## Crystals of three elements: density, mean nearest-neighbour distance and formation energy

The table lists density, mean nearest-neighbour distance and formation energy for 13 crystals of three elements, calculated at the MACE-MPA-0+D3(BJ) level with MACE 0.3.16.

| crystal | density (g/cm³) | mean nearest-neighbour distance (Å) | formation energy (eV/atom) |
|---|---|---|---|
| Ga4Sb3As (Cm) | 5.49 | 2.5590 | −0.1457 |
| Ga2InAs3 (C222_1) | 5.35 | 2.4999 | −0.2559 |
| MnCdSe2 (R3m) | 5.01 | 2.5604 | −0.5050 |
| Ti2Sn3S10 (C2/m) | 4.14 | 2.4871 | −0.8603 |
| MgZn5S6 (P3m1) | 3.77 | 2.3359 | −0.9690 |
| ZnCdCl4 (C2/m) | 3.85 | 2.5127 | −1.2763 |
| GaInO3 (Cm) | 6.34 | 1.9657 | −1.8559 |
| K3Na2Cl5 (Immm) | 2.08 | 2.9084 | −2.1019 |
| SnSiO4 (Pmmm) | 5.68 | 1.8835 | −2.1865 |
| AlHO2 (Cmc2_1) | 3.11 | 1.4492 | −2.5284 |
| KNbO3 (R3m) | 4.47 | 2.0885 | −2.6588 |
| TaNbO5 (Pmn2_1) | 5.89 | 1.9004 | −2.8547 |
| ScTaO4 (C2/c) | 7.23 | 1.9483 | −3.3601 |

Among these crystals, K3Na2Cl5 shows the largest mean nearest-neighbour distance and AlHO2 the smallest, with 2.9084 Å and 1.4492 Å. Where the mean nearest-neighbour distance is larger, the formation energy is usually higher too. K3Na2Cl5 and Ga2InAs3 run against this trend. The mean nearest-neighbour distance of K3Na2Cl5 is larger (2.9084 Å against 2.4999 Å), but its formation energy is lower (−2.1019 eV/atom against −0.2559 eV/atom). For GaInO3 and ScTaO4, the mean nearest-neighbour distances are close (1.9657 Å, 1.9483 Å), the formation energies distinctly apart (−1.8559 eV/atom, −3.3601 eV/atom).